# Crystals of four elements: calculated minimum direct gap and effective hole mass

Using SIESTA 5.4.2 at the AM05 level, I obtained the minimum direct gap and effective hole mass for 15 crystals of four elements, as tabulated below. For the crystal structures, I relied on a prior relaxation performed with r2SCAN. The mean atomic mass in the table is not a result of the calculations but follows directly from each formula.

| crystal | minimum direct gap (eV) | mean atomic mass (u) | hole mass (mₑ) |
|---|---|---|---|
| Ba2MgGe2O7 (P-42_1m) | 3.9 | 46.4 | 6.809 |
| BaHfAs2O8 (P-3m1) | 3.9 | 49.5 | 1.868 |
| KScHf2O6 (Amm2) | 3.6 | 53.7 | 1.753 |
| Ba3CaTa2O9 (P6_3/mmc) | 3.6 | 63.9 | 2.463 |
| Ba2CdGe2O7 (P-42_1m) | 3.1 | 53.7 | 3.175 |
| CsLuTi2O6 (Amm2) | 3.0 | 50.0 | 1.596 |
| Ba2TiSnO6 (P4/mmm) | 2.8 | 53.7 | 1.080 |
| Ba3Ta2SnO9 (P6_3/mmc) | 2.4 | 69.1 | 0.876 |
| Mg2GeSnO6 (Cc) | 2.3 | 33.6 | 4.591 |
| Ba2ZrTiO6 (P4/mmm) | 2.3 | 51.0 | 1.239 |
| ZrTiPb2O6 (P4/mmm) | 2.2 | 64.9 | 0.440 |
| SrTiAl2O6 (R32) | 2.0 | 28.5 | 1.292 |
| NbAlPb2O6 (Amm2) | 1.4 | 63.0 | 0.488 |
| Ba2TiPbO6 (P4/mmm) | 1.1 | 62.6 | 1.219 |
| YScAlN3 (Imm2) | 1.0 | 33.8 | 0.377 |

I observe a tendency for the effective hole mass to increase along with the minimum direct gap, with some exceptions. Compare KScHf2O6 and Mg2GeSnO6. The minimum direct gap of KScHf2O6 is larger (3.6 eV against 2.3 eV), but its effective hole mass is smaller (1.753 mₑ against 4.591 mₑ), contrary to the tendency. Ba2MgGe2O7 shows the largest effective hole mass in the table, 6.809 mₑ, while YScAlN3 shows the smallest, 0.377 mₑ.